Using r2SCAN as implemented in the unnamed code, we computed the maximum atomic spin moment and density of states near the Fermi level of 14 cobalt vacancies. The table below summarizes these values. Before these calculations, the structures had been relaxed with PBEsol.

```
crystal      crystal structure                                                                 defect  max. spin moment of an atom (μB)  DOS within 0.4 eV of the Fermi level (states/eV per atom)
Fe6Co3Ni2Pd               Cmmm             Co vacancy (next to 8 Fe, 3 Ni and 1 Pd), cell of 23 atoms                              2.99                                                       0.76
Fe4Co3Rh                P4/mmm                             Co vacancy (site 3 of 3), cell of 31 atoms                              3.18                                                       0.42
CrCo3Si4                    R3                                           Co vacancy, cell of 31 atoms                              1.72                                                       0.45
CoNi2RuGe4                  Pm                             Co vacancy (site 2 of 2), cell of 31 atoms                              0.89                                                       0.34
Al2Co3GeO8                Imm2                             Co vacancy (4-fold site), cell of 27 atoms                              2.58                                                       0.28
Fe4Co3Pd                 Im-3m                                           Co vacancy, cell of 31 atoms                              3.15                                                       0.62
Co3Ir                    P-6m2                   Co vacancy (next to 9 Co and 3 Ir), cell of 35 atoms                              2.02                                                       0.90
LiCo2                 P6_3/mmc                             Co vacancy (site 1 of 2), cell of 35 atoms                              2.05                                                       0.62
Fe2Co3Cu3                 P4mm             Co vacancy (next to 4 Co, 4 Cu and 4 Fe), cell of 31 atoms                              2.98                                                       0.60
Co5Pd                       Cm                             Co vacancy (site 4 of 5), cell of 35 atoms                              2.00                                                       0.84
FeCoNi                    I4mm                                           Co vacancy, cell of 26 atoms                              2.91                                                       0.73
AlCo2                    P-3m1                            Co vacancy (next to 8 Co), cell of 35 atoms                              2.21                                                       0.62
Al4CoNiPt2                Amm2  Co vacancy, +1.5% biaxial strain in the (001) plane, cell of 31 atoms                              1.39                                                       0.34
MnGaCo2                Heusler                                           Co vacancy, cell of 31 atoms                              3.15                                                       0.73
```

Of all the entries, the Co vacancy in Fe4Co3Rh reaches the largest maximum atomic spin moment, 3.18 μB, whereas the Co vacancy in CoNi2RuGe4 shows the smallest, 0.89 μB. No clear connection between the density of states near the Fermi level and the maximum atomic spin moment emerges from these values. Averaged over the 5 crystals that contain iron, the maximum atomic spin moment is 3.04 μB, compared with 2.00 μB for the remaining ones.